We calculate the maximum zone-centre phonon frequency without LO shift, effective hole mass and birefringence of 12 crystals that contain tellurium with r2SCAN in the unnamed code and collect the values in the table below.

| crystal | structure | max. phonon at Γ, no LO shift (cm⁻¹) | hole mass (mₑ) | birefringence, extraordinary less ordinary index |
|---|---|---|---|---|
| TeSO6 | R-3 | 827.7 | 2.33 | 0.195 |
| SrPtTeO6 | P312 | 675.6 | 3.19 | −0.393 |
| Be5CdTe6 | P31m | 476.9 | 0.35 | 0.021 |
| Al2TeSe4 | I4/m | 417.5 | 0.96 | −0.616 |
| NaLiTe | P4/nmm | 360.4 | 0.53 | −0.036 |
| NaMg2AlTe4 | I-42m | 309.5 | 0.52 | 0.023 |
| Mg2AlAgTe4 | I-42m | 307.2 | 0.50 | −0.048 |
| Li2Te | antifluorite | 302.1 | 0.50 | 0.000 |
| Cs2TeCl6 | Fm-3m | 279.9 | 2.30 | 0.000 |
| CaTe | rock salt | 157.4 | 0.35 | 0.000 |
| MgTe | rock salt | 144.1 | 0.34 | 0.000 |
| PbTe | rock salt | 19.6 | 0.12 | 0.000 |

Of all entries, TeSO6 reaches the highest birefringence (0.195), while Al2TeSe4 stays at the lowest (-0.616). Across these crystals, the effective hole mass does not follow the birefringence in any clear way. Of the crystals, 3 contain aluminium. Their mean birefringence is -0.214, compared with -0.024 for the rest.

These results say nothing about whether every crystal here can actually be made. Some are known only from calculations.